## Survey of crystals of space group F-43m with respect to maximum atomic spin moment and density of states near the Fermi level

Listed below are 6 crystals of space group F-43m together with their maximum atomic spin moment and density of states near the Fermi level. Each value is the result of an AM05 calculation performed in VASP 6.6.1. The crystal structures used in these calculations had previously been relaxed with PBEsol.

| crystal | max. spin moment of an atom (μB) | DOS within 0.2 eV of the Fermi level (states/eV per atom) |
|---|---|---|
| TiCuPbH6 | 0.4 | 0.44 |
| SrTiCuH6 | 0.8 | 0.83 |
| BaTiCuH6 | 0.8 | 0.86 |
| Mn2PdPt | 3.6 | 1.11 |
| Mn2PtMo | 3.1 | 1.14 |
| Mn2FePt | 2.8 | 1.24 |

In general, the density of states near the Fermi level is higher where the maximum atomic spin moment is larger, with some exceptions. Not every pair follows the trend, however. Mn2PdPt has a larger maximum atomic spin moment than Mn2FePt, with 3.6 μB compared with 2.8 μB, but its density of states near the Fermi level of 1.11 states/eV per atom is lower than the 1.24 states/eV per atom of Mn2FePt. Of the crystals in the table, Mn2PdPt has the largest maximum atomic spin moment at 3.6 μB, and TiCuPbH6 the smallest at 0.4 μB. For the 3 crystals that contain platinum, the maximum atomic spin moment averages 3.2 μB. The corresponding figure for the other crystals is 0.7 μB.